The table below lists the electron affinity and band gap of 17 films that contain phosphorus, as calculated with PBEsol in GPAW 26.7.0. All structures used here were previously relaxed with PBE.

| crystal | crystal structure | film | electron affinity (eV) | band gap (eV) |
|---|---|---|---|---|
| AlGaInP3(11-20) | P3m1 | 4.0 Å | 3.61 | 2.1 |
| AlGa2InP4(010) | Cm | 4.0 Å | 3.80 | 2.0 |
| Ga2InAsP2(100) | Imm2 | 4.0 Å | 3.67 | 1.8 |
| AlBPN(11-20) | P3m1 | 7.9 Å | 3.52 | 1.7 |
| Ga2AsP(11-20) | P3m1 | 7.9 Å | 3.77 | 1.6 |
| Ga3InP4(11-20) | P3m1 | 9.9 Å | 3.85 | 1.5 |
| Al4GaAs2P3(100) | Imm2 | 7.9 Å | 4.27 | 1.3 |
| Ga4InP5(100) | Imm2 | 7.9 Å | 4.12 | 1.3 |
| Ga2SbP(11-20) | P3m1 | 8.3 Å | 3.80 | 1.1 |
| In2AsP(11-20) | R3m | 8.6 Å | 4.14 | 1.0 |
| AlGa2SbP2(11-20) | P3m1 | 8.1 Å | 4.14 | 0.9 |
| AlB2P3(11-20) | P3m1 | 6.8 Å | 4.76 | 0.6 |
| InBP2(11-20) | P3m1 | 7.3 Å | 4.32 | 0.6 |
| BP(110) | zinc blende | 6.4 Å | 5.23 | 0.6 |
| AuPS4(100) | I-4 | 13.1 Å | 5.02 | 0.5 |
| Ga3AsP2(11-20) | P3m1 | 5.9 Å | 4.92 | 0.4 |
| Al3Ga2As3P2(100) | Imm2 | 6.0 Å | 4.94 | 0.3 |

At the upper end of the band gap values stands AlGaInP3(11-20), with 2.1 eV. At the lower end stands Al3Ga2As3P2(100), with 0.3 eV. The band gap and the electron affinity tend to move in opposite directions: where the band gap is larger, the electron affinity is mostly smaller. BP(110) and Ga3AsP2(11-20) illustrate that the relation is not strict: BP(110) has the larger band gap of the two (0.6 eV against 0.4 eV), yet the larger electron affinity (5.23 eV against 4.92 eV). Averaged over the 7 crystals that contain indium, the band gap is 1.5 eV. For the others it is 0.9 eV.